# Chromium-doped crystals and their calculated substitution energy and maximum atomic spin moment

This table gives the substitution energy and maximum atomic spin moment of 7 chromium-doped crystals, as obtained from PBEsol calculations carried out in Quantum ESPRESSO.

| crystal | crystal structure | defect | substitution energy (eV) | max. spin moment of an atom (μB) |
|---|---|---|---|---|
| MnAl2Te4 | I-42m | Cr-doped, cell of 28 atoms | 0.778 | 4.1 |
| Mn3O4 | I4_1/amd | Cr-doped, cell of 28 atoms | 0.672 | 3.6 |
| Cu2O | Pn-3m | Cr-doped, cell of 24 atoms | 0.265 | 2.9 |
| MnMoO4 | P2/c | Cr-doped, cell of 24 atoms | 0.315 | 2.5 |
| Ca2Mn3O8 | C2/m | Cr-doped, cell of 26 atoms | −0.447 | 2.4 |
| Sr2MnO4 | I4/mmm | Cr-doped, cell of 28 atoms | −0.351 | 2.3 |
| HfSnS4 | Imma | Cr-doped, cell of 24 atoms | −0.356 | 2.2 |

Looking down the table, one sees that the maximum atomic spin moment mostly follows the substitution energy: crystals with a higher substitution energy usually have a larger maximum atomic spin moment. The trend does not hold for Cr-doped MnMoO4 and Cr-doped Cu2O. Although Cr-doped MnMoO4 has the higher substitution energy of the two (0.315 eV against 0.265 eV), its maximum atomic spin moment is smaller than that of Cr-doped Cu2O (2.5 μB against 2.9 μB). Of all entries, Cr-doped MnAl2Te4 shows the highest substitution energy, at 0.778 eV, while Cr-doped Ca2Mn3O8 shows the lowest substitution energy, at −0.447 eV.